**Crystals of space group C2/m that contain oxygen: volume per atom, band gap and density**

This log entry collects the volume per atom, band gap and density of 17 crystals of space group C2/m that contain oxygen, calculated at the PBEsol level in Quantum ESPRESSO. Unlike the other columns, the mean atomic mass was not obtained from the calculations. It follows from the formula.

| crystal | volume per atom (Å³) | band gap (eV) | mean atomic mass (u) | density (g/cm³) |
|---|---|---|---|---|
| YTaO4 | 15.02 | 3.86 | 56 | 6.2 |
| Sr6ZnRu2O12 | 13.47 | 0.00 | 47 | 5.8 |
| KSc2CuO4 | 13.36 | 2.63 | 32 | 4.0 |
| Ta2CdO6 | 13.27 | 3.67 | 63 | 7.9 |
| Mg4ZrHfO8 | 11.75 | 4.09 | 35 | 5.0 |
| Ga2InCu3O6 | 11.73 | 0.68 | 45 | 6.4 |
| Mn3Hg2O8 | 11.56 | 0.50 | 53 | 7.7 |
| Zr2TiGeO8 | 11.31 | 1.48 | 36 | 5.3 |
| Mn3Cd2O8 | 11.15 | 0.69 | 40 | 5.9 |
| CuCrO2 | 10.47 | 1.15 | 37 | 5.8 |
| TiO | 10.45 | 0.00 | 32 | 5.1 |
| Na3Ti2CoO6 | 10.39 | 0.61 | 27 | 4.3 |
| Ti3VO8 | 10.13 | 0.00 | 27 | 4.4 |
| Mn3Zn2O8 | 10.11 | 0.64 | 33 | 5.4 |
| Ge3SnO8 | 10.07 | 1.22 | 39 | 6.4 |
| NaVO2 | 10.02 | 0.00 | 26 | 4.4 |
| HfSi2Ge4SnO16 | 9.73 | 2.14 | 37 | 6.4 |

- The highest density in the table belongs to Ta2CdO6 (7.9 g/cm³), the lowest density to KSc2CuO4 (4.0 g/cm³).
- Sorting by density roughly sorts by mean atomic mass as well, with a higher density usually meaning a higher mean atomic mass.
- Compared with Sr6ZnRu2O12, HfSi2Ge4SnO16 has a higher density, 6.4 g/cm³ against 5.8 g/cm³, and nevertheless a lower mean atomic mass, 37 u against 47 u.
- Although the atoms of Sr6ZnRu2O12 are heavier than those of HfSi2Ge4SnO16, Sr6ZnRu2O12 is the less dense of the two. Its volume per atom of 13.47 Å³ against 9.73 Å³ accounts for this.
- Each step down the group increases the density, as the series Mn3Zn2O8 5.4 g/cm³, Mn3Cd2O8 5.9 g/cm³, Mn3Hg2O8 7.7 g/cm³ shows.

Calculations of this type leave open whether all these crystals can be made, and a number of them exist only on paper.